# Calculated lattice parameter a, elastic constant C12 and Young's modulus for crystals with the bcc structure

Listed here are 11 crystals with the bcc structure with their lattice parameter a, elastic constant C12 and Young's modulus. These are calculated values, obtained with PET-MAD-S 1.6 in UPET, not measurements.

\begin{tabular}{lrrr}
\hline
crystal & a (Å) & C12 (GPa) & Young's modulus (GPa) \\
\hline
Cs & 6.1724 & 0.4 & 3 \\
Ba & 5.0126 & 6.0 & 16 \\
Na & 4.2221 & 7.8 & 9 \\
Li & 3.4960 & 11.1 & 12 \\
Sr & 4.8127 & 14.9 & 12 \\
Mg & 3.5565 & 35.3 & 44 \\
Bi & 3.9575 & 53.5 & 31 \\
Nb & 3.3156 & 88.7 & 23 \\
V & 2.9980 & 91.9 & 70 \\
Mo & 3.1621 & 106.3 & 256 \\
W & 3.1706 & 145.5 & 320 \\
\hline
\end{tabular}

The elastic constant C12 ranges from 0.4 GPa for Cs to 145.5 GPa for W. As a rule, crystals with a higher elastic constant C12 also have a higher Young's modulus, though the tendency is not strict. One exception is Nb. Its elastic constant C12 is higher than that of Mg (88.7 GPa against 35.3 GPa), yet its Young's modulus is lower (23 GPa against 44 GPa).